Survey of point defects in crystals that contain germanium with respect to defect formation energy and maximum shift of a host atom

Calculations with PET-OMat-S in UPET 0.3.1 were carried out for 10 point defects in crystals that contain germanium. The table gives the resulting defect formation energy and maximum shift of a host atom.

```
crystal     crystal structure                                                                        defect  defect formation energy (eV)  max. shift of a host atom (Å)
Si4Ge3Sn3                 R3m                   Si-on-Ge antisite (next to 1 Ge and 3 Si), cell of 30 atoms                         0.126                            0.1
ScFeGe                  P-62m                                                  Fe vacancy, cell of 26 atoms                         1.033                            0.1
Co2SiGe                  P2_1             Si-on-Co antisite (next to 6 Co, 3 Ge and 4 Si), cell of 32 atoms                         2.972                            0.2
Si4GeC3                P6_3mc                                            Si-on-C antisite, cell of 32 atoms                         1.733                            0.4
Ge2SnTe2Se               P3m1                                    Ge vacancy (6-fold site), cell of 23 atoms                         0.425                            0.5
Ge3Sn                    P3m1                          Sn vacancy (next to 1 Ge and 3 Sn), cell of 35 atoms                         0.039                            0.6
Si5GeC4                    Cm                                    Si vacancy (site 4 of 5), cell of 29 atoms                         4.474                            0.8
Si7Ge3                     Cm                                    Si vacancy (site 1 of 7), cell of 29 atoms                         3.239                            1.5
Mg2SiGeO6                  Cm                                    Mg vacancy (6-fold site), cell of 29 atoms                         5.401                            1.6
SiGe                     Amm2  Ge interstitial, +1.5% biaxial strain in the (10-10) plane, cell of 33 atoms                         3.273                            2.1
```

At the two ends of the range in defect formation energy are the Sn vacancy in Ge3Sn, with 0.039 eV, and the Mg vacancy in Mg2SiGeO6, with 5.401 eV. In general, the maximum shift of a host atom is larger where the defect formation energy is higher, with some exceptions. The tendency does not hold for the Fe vacancy in ScFeGe and the Sn vacancy in Ge3Sn: with 1.033 eV the defect formation energy of the Fe vacancy in ScFeGe is higher than the 0.039 eV of the Sn vacancy in Ge3Sn, while the maximum shift of a host atom of the Fe vacancy in ScFeGe, 0.1 Å, is smaller than that of the Sn vacancy in Ge3Sn, 0.6 Å. The tendency likewise fails for the Si-on-Co antisite in Co2SiGe relative to the Ge vacancy in Ge2SnTe2Se. With values of 2.972 eV and 0.425 eV, the defect formation energy of the Si-on-Co antisite in Co2SiGe is higher, whereas its maximum shift of a host atom (0.2 Å) is smaller than that of the Ge vacancy in Ge2SnTe2Se (0.5 Å). Averaged over the 3 crystals that contain tin, the defect formation energy is 0.197 eV. For the others, the average is 3.161 eV.

Energies are reported for neutral defects, taking the pure elements as the reservoirs for exchanged atoms.